Elastic constant C13, volume per atom, band gap and elastic constant C44 calculated for crystals of space group R-3c

Calculated values of the elastic constant C13, volume per atom, band gap and elastic constant C44 are reported for 9 crystals of space group R-3c. All calculations were performed with the unnamed plane-wave code at the PBEsol level.

| crystal | C13 (GPa) | volume per atom (Å³) | band gap (eV) | C44 (GPa) |
|---|---|---|---|---|
| Al2O3 | 117.1 | 8.562 | 6.03 | 141 |
| Ga2O3 | 130.8 | 9.708 | 2.70 | 82 |
| LiOsO3 | 140.6 | 9.734 | 0.00 | 115 |
| LiBiO3 | 79.2 | 11.946 | 0.71 | 80 |
| In2O3 | 113.2 | 12.751 | 1.11 | 60 |
| Sr3LiAsO6 | 49.0 | 12.855 | 3.05 | 47 |
| Lu2O3 | 105.2 | 13.422 | 3.96 | 75 |
| Ni2CuSn3 | 88.1 | 17.181 | 0.00 | 79 |
| Cs6BrCl3O | 6.6 | 38.242 | 2.25 | 6 |

The elastic constants C44 range from 6 GPa for Cs6BrCl3O to 141 GPa for Al2O3. As a general tendency, crystals whose elastic constant C44 is higher have a smaller volume per atom. This tendency is not followed by Ni2CuSn3 and In2O3. Although the elastic constant C44 of Ni2CuSn3 is higher (79 GPa against 60 GPa), its volume per atom of 17.181 Å³ is larger than the 12.751 Å³ of In2O3.